# Defect formation energy, maximum shift of a host atom and outward shift of the neighbours of point defects in crystals that contain selenium: calculated values

Scope: 10 point defects in crystals that contain selenium. Quantities: defect formation energy, maximum shift of a host atom and outward shift of the neighbours. Method: PBE, run in the unnamed plane-wave code.

| crystal | crystal structure | defect | defect formation energy (eV) | max. shift of a host atom (Å) | mean outward shift of neighbours (Å) |
|---|---|---|---|---|---|
| Cd2SeS | P3m1 | Se vacancy, cell of 35 atoms | 2.46 | 0.66 | -0.265 |
| Cd4Hg2Se5S | Cm | Cd vacancy (site 1 of 4), cell of 35 atoms | 3.01 | 0.25 | -0.194 |
| TaWSe4 | – | Ta vacancy, sheet, cell of 35 atoms | 5.23 | 0.16 | 0.060 |
| GaCuSeS | Cc | S-on-Se antisite, +0.75% biaxial strain in the (001) plane, cell of 32 atoms | -0.16 | 0.16 | -0.106 |
| Cd2SnSe3 | P-3m1 | Se-on-Sn antisite, cell of 24 atoms | 1.72 | 0.42 | -0.033 |
| Cd8TeSe3S4 | Pm | Te-on-Cd antisite (site 3 of 8), cell of 32 atoms | 2.78 | 0.31 | 0.132 |
| MgCdSeS | P3m1 | Cd vacancy, cell of 35 atoms | 3.40 | 0.26 | -0.181 |
| NbCu3Se3S | R3m | S vacancy, cell of 31 atoms | 3.76 | 0.14 | -0.073 |
| Sn2SeS3 | – | S-on-Sn antisite (next to 4 S and 2 Se), sheet, cell of 36 atoms | 2.70 | 0.13 | -0.116 |
| Cd6TeSe2S3 | Cm | Cd vacancy (site 6 of 6), cell of 35 atoms | 3.37 | 0.17 | -0.050 |

The outward shift of the neighbours is largest for the Te-on-Cd antisite in Cd8TeSe3S4, at 0.132 Å, and smallest for the Se vacancy in Cd2SeS, at -0.265 Å. Sorting by defect formation energy gives no clear ordering of the outward shift of the neighbours. All defects are neutral, and defect energies refer to atoms exchanged with the pure elements.